We calculate the volumes per atom of 16 crystals that contain zirconium with PET-OMat-S+D3(BJ), running UPET 0.3.1, and collect the results in this table. The mean atomic mass does not come from the calculations. It follows directly from the formula.

| crystal | structure | volume per atom (Å³) | mean atomic mass (u) |
|---|---|---|---|
| Zr3Si3N8 | P-6 | 13.5 | 34 |
| ZrTiO4 | P2_1/c | 11.6 | 34 |
| ZrGe3O8 | Pmmm | 10.5 | 36 |
| Zr3GeO8 | I-42m | 11.0 | 40 |
| Zr3SiGe2N8 | C2 | 12.4 | 40 |
| Sr2ZrTiO6 | Fm-3m | 13.1 | 41 |
| ZrTiS6 | Pm | 18.9 | 41 |
| SrZrO3 | Cmcm | 13.9 | 45 |
| BaCaZr2O6 | Imm2 | 14.0 | 46 |
| ZrHf2TiO8 | C222 | 13.5 | 52 |
| Ba2SrZr2SnO9 | P3m1 | 14.5 | 54 |
| ZrHfO4 | P2/c | 14.2 | 56 |
| BaZr2PbO6 | Pmm2 | 14.8 | 62 |
| BaZr2PbO6 | P4/mmm | 14.7 | 62 |
| ZrSnSe2S2 | P3m1 | 23.8 | 72 |
| ZrHfSn2Se8 | C2 | 29.8 | 95 |

Crystals with a larger volume per atom mostly have a higher mean atomic mass as well. The tendency does not hold for ZrTiS6 and ZrHfO4. Although ZrTiS6 has a larger volume per atom (18.9 Å³, against 14.2 Å³ for ZrHfO4), its mean atomic mass of 41 u is lower than the 56 u of ZrHfO4.

For the 3 crystals that contain tin, the volume per atom averages 22.7 Å³, compared with 13.5 Å³ for the rest. The table's largest volume per atom belongs to ZrHfSn2Se8 (29.8 Å³), its smallest to ZrGe3O8 (10.5 Å³).